The table lists the electron affinity, mean nearest-neighbour distance and band gap of 11 films with (010) faces, as calculated with PBEsol in GPAW 26.7.0.

| crystal | crystal structure | film | electron affinity (eV) | mean nearest-neighbour distance (Å) | band gap (eV) |
|---|---|---|---|---|---|
| NaNO2(010) | Imm2 | 8.1 Å | 4.32 | 1.54 | 1.814 |
| TiSiO4(010) | Cmmm | 6.3 Å | 6.33 | 1.79 | 1.456 |
| Zn2CdHgS4(010) | Cm | 7.9 Å | 4.22 | 2.33 | 1.802 |
| PbCO3(010) | Pnma | 10.3 Å | 3.40 | 1.53 | 3.404 |
| Si2GeC(010) | Cm | 3.5 Å | 4.09 | 1.94 | 0.851 |
| ZnBeTeS(010) | Cm | 3.9 Å | 2.89 | 2.17 | 3.008 |
| CaF2(010) | Pnma | 7.1 Å | 1.22 | 2.24 | 6.658 |
| Al2GaAs3(010) | Imm2 | 6.0 Å | 4.97 | 2.45 | 0.224 |
| LiAg2Br3(010) | Cmmm | 8.4 Å | 4.13 | 2.76 | 0.829 |
| InTe(010) | C2/m | 4.5 Å | 4.38 | 2.83 | 0.756 |
| AlIn4As2P3(010) | Cm | 8.3 Å | 4.03 | 2.48 | 1.208 |

Where the electron affinity is larger, the band gap is mostly smaller. An exception is found in NaNO2(010) and Si2GeC(010): the electron affinity of NaNO2(010) is larger (4.32 eV against 4.09 eV), yet its band gap is larger (1.814 eV against 0.851 eV).